Crystals that contain tellurium, computed minimum direct gaps

The table below lists the minimum direct gaps of 15 crystals that contain tellurium, calculated with PBE in CP2K. The crystal structures were relaxed beforehand with LDA. Unlike the other columns, the mean atomic mass is not obtained from the calculations but from the composition.

| crystal | mean atomic mass (u) | minimum direct gap (eV) |
|---|---|---|
| Li2TeO3 (Cc) | 31.58 | 3.071 |
| Sr3Te2O9 (R-3c) | 47.29 | 2.402 |
| BaSrTe2O6 (Pm) | 57.61 | 2.105 |
| Zr2TeSO2 (P2_1) | 62.35 | 2.055 |
| Zn5TeS4 (I-4m2) | 58.27 | 1.326 |
| Mg5CdTe6 (C2) | 83.29 | 1.193 |
| Zn5CdTe6 (C222) | 100.41 | 0.608 |
| Cd3Te2Se (P3m1) | 111.90 | 0.482 |
| MoTe3O12 (Im-3m) | 41.92 | 0.472 |
| HgPbTeS (R3m) | 141.86 | 0.377 |
| Cd5Te4S (R3m) | 110.45 | 0.363 |
| GaAgTeSe (I2_12_12_1) | 96.04 | 0.354 |
| Ba2YGaTe5 (Cmc2_1) | 119.03 | 0.330 |
| Pb2TeSe (R-3m) | 155.24 | 0.232 |
| GaCuTeSe (I2_12_12_1) | 84.96 | 0.171 |

Li2TeO3 shows the largest minimum direct gap, 3.071 eV, whereas GaCuTeSe shows the smallest, 0.171 eV. In most cases, a crystal with a larger minimum direct gap has a lower mean atomic mass. HgPbTeS and GaCuTeSe run against this tendency. HgPbTeS has the larger minimum direct gap of the two (0.377 eV against 0.171 eV), yet its mean atomic mass is higher (141.86 u against 84.96 u).